Below are 9 crystals of space group P4/mmm. For each one, MACE 0.3.16 calculations at the MACE-MPA-0 level give the density and volume per atom shown.

```
crystal    density (g/cm³)  volume per atom (Å³)
BaSrBi6                9.1                 33.65
InPbSe2                7.1                 28.14
Ca6SiSnO2              3.1                 22.42
HfIr                  17.7                 17.44
NaTi2SbC               4.9                 17.02
Ca2ZrPbO6              5.3                 14.82
VPt                   14.3                 14.25
Zr2AlAgO6              5.0                 13.74
Ce2TiAlO6              6.5                 11.48
```

This set of crystals shows no clear link between density and volume per atom. The density of a crystal is its mean atomic mass over its volume per atom. A factor of 1.6605 converts u per Å³ into g/cm³.